For 9 crystals that contain barium, the elastic constants C12 were calculated with MACE-MPA-0. The calculations were run in MACE 0.3.16, and the results are collected in the table. The mean atomic mass is not a calculated result but follows from the formula.

\begin{tabular}{lrrr}
\hline
crystal & structure & mean atomic mass (u) & C12 (GPa) \\
\hline
Ba2MnSnO6 & P-3m1 & 54.43 & 40.64 \\
BaCaHg2O4 & P4/mmm & 80.32 & 137.92 \\
BaSrHfSnO6 & P4\_2/mmc & 61.81 & 95.37 \\
BaNb2PbO6 & Fm-3m & 62.63 & 113.23 \\
BaCa3O & Pm-3m & 54.71 & 26.27 \\
BaSr2Ta3O9 & P4/mmm & 66.63 & 97.99 \\
BaHfN2 & R3m & 85.96 & 72.09 \\
BaCo2SbAsO8 & R3 & 44.61 & 62.13 \\
Ba3C & P6\_3/mcm & 106.00 & 6.80 \\
\hline
\end{tabular}

In this table, elastic constant C12 and mean atomic mass do not appear to be related in any clear way. Among the listed crystals, the elastic constant C12 is highest for BaCaHg2O4, at 137.92 GPa, and lowest for Ba3C, at 6.80 GPa.